### Films that contain tungsten: calculated surface energy, density of states near the Fermi level and work function

Calculations with PBEsol in CP2K 2026.2 provide the surface energy, density of states near the Fermi level and work function of the 9 films that contain tungsten compiled below.

```json
[
  {"crystal": "ZrWC2(11-20)", "crystal structure": "P-6m2", "film": "6.2 Å", "surface energy (J/m²)": 3.540, "DOS within 0.2 eV of the Fermi level (states/eV per atom)": 0.56, "work function (eV)": 3.789},
  {"crystal": "Ti2WGe6(001)", "crystal structure": "C222", "film": "6.7 Å", "surface energy (J/m²)": 1.631, "DOS within 0.2 eV of the Fermi level (states/eV per atom)": 0.92, "work function (eV)": 3.983},
  {"crystal": "NbW2(10-10)", "crystal structure": "P-3m1", "film": "7.8 Å", "surface energy (J/m²)": 3.704, "DOS within 0.2 eV of the Fermi level (states/eV per atom)": 0.88, "work function (eV)": 4.349},
  {"crystal": "Al12W(001)", "crystal structure": "Im-3", "film": "3.8 Å", "surface energy (J/m²)": 1.404, "DOS within 0.2 eV of the Fermi level (states/eV per atom)": 0.62, "work function (eV)": 4.463},
  {"crystal": "WMo3C4(100)", "crystal structure": "Imm2", "film": "5.8 Å", "surface energy (J/m²)": 3.932, "DOS within 0.2 eV of the Fermi level (states/eV per atom)": 0.55, "work function (eV)": 4.503},
  {"crystal": "W2MoSi5Ge(010)", "crystal structure": "Cm", "film": "4.6 Å", "surface energy (J/m²)": 2.314, "DOS within 0.2 eV of the Fermi level (states/eV per atom)": 0.51, "work function (eV)": 4.698},
  {"crystal": "Re2W5(110)", "crystal structure": "C2/m", "film": "8.6 Å", "surface energy (J/m²)": 3.804, "DOS within 0.2 eV of the Fermi level (states/eV per atom)": 0.87, "work function (eV)": 4.835},
  {"crystal": "WMo4(010)", "crystal structure": "Fmmm", "film": "8.9 Å", "surface energy (J/m²)": 3.291, "DOS within 0.2 eV of the Fermi level (states/eV per atom)": 0.90, "work function (eV)": 4.979},
  {"crystal": "TaW(010)", "crystal structure": "Cmme", "film": "11.5 Å", "surface energy (J/m²)": 3.102, "DOS within 0.2 eV of the Fermi level (states/eV per atom)": 0.78, "work function (eV)": 5.123}
]
```

The table reveals no consistent connection between surface energy and density of states near the Fermi level. Among the entries, the highest density of states near the Fermi level belongs to Ti2WGe6(001), at 0.92 states/eV per atom, and the lowest to W2MoSi5Ge(010), at 0.51 states/eV per atom.